The following table contains 12 crystals that contain indium. For each, the minimum optical phonon frequency, elastic constant C33 and basal-plane Drude plasma energy were computed with PBEsol in the unnamed plane-wave code.

```
crystal           min. optical phonon at Γ (cm⁻¹)  C33 (GPa)  basal-plane Drude plasma energy (eV)
In2CuAu (P-3m1)                             95.83     146.67                                 8.359
SrMg2AlIn (I4mm)                            91.40      64.18                                 4.800
SrMg2ZnIn (I4mm)                            83.90      60.09                                 6.045
In3NiAg (P3m1)                              75.04     188.16                                 5.662
In4NiAg (P4/mmm)                            73.83      99.39                                 7.210
InCuPd2 (P3m1)                              69.77     253.92                                 5.716
In2Pd (P4/mmm)                              69.36     159.14                                 6.699
InCu2Au (P-3m1)                             64.42     199.83                                 8.102
GaInAg2 (P4/mmm)                            61.30     111.59                                 9.158
TiInN2 (P4/mmm)                             50.78     289.10                                 5.200
In2Co (I4/mcm)                              42.91      75.94                                 5.897
InAuTe2 (R3m)                               23.78      69.25                                 1.936
```

The basal-plane Drude plasma energy ranges from 1.936 eV for InAuTe2 to 9.158 eV for GaInAg2. No clear relation between the minimum optical phonon frequency and the basal-plane Drude plasma energy can be seen in this table.